This table covers 11 films with (001) faces. The columns give surface energy and mean nearest-neighbour distance, calculated with PET-MAD-S 1.6 in UPET 0.3.1.

```
crystal        crystal structure    film  surface energy (J/m²)  mean nearest-neighbour distance (Å)
Au(001)                      fcc  16.3 Å                  1.077                                 2.91
Ag(001)                      fcc  10.4 Å                  1.039                                 2.88
TiAl(001)                   C2/m  13.0 Å                  2.531                                 2.71
ZrN(001)               rock salt  20.5 Å                  1.414                                 2.26
CuAsS(001)                  Pnma   8.0 Å                  1.111                                 2.20
HfN(001)               rock salt   9.1 Å                  1.419                                 2.19
Zr2TaC2N(001)             I4/mmm   6.8 Å                  1.878                                 2.18
Pd3B(001)                   Pnma   9.7 Å                  1.484                                 2.09
Zr2N2O(001)                 Pnma   8.4 Å                  2.070                                 2.04
TiO2(001)                   Pnma   4.5 Å                  0.833                                 1.84
GeO2(001)               P4_12_12   9.0 Å                  1.657                                 1.71
```

The surface energy is highest for TiAl(001) (2.531 J/m²) and lowest for TiO2(001) (0.833 J/m²). No clear link between the mean nearest-neighbour distance and the surface energy appears here. For CuAsS(001) and Zr2TaC2N(001), the mean nearest-neighbour distance is close: 2.20 Å and 2.18 Å. The surface energy, however, is 1.111 J/m² for CuAsS(001) and 1.878 J/m² for Zr2TaC2N(001).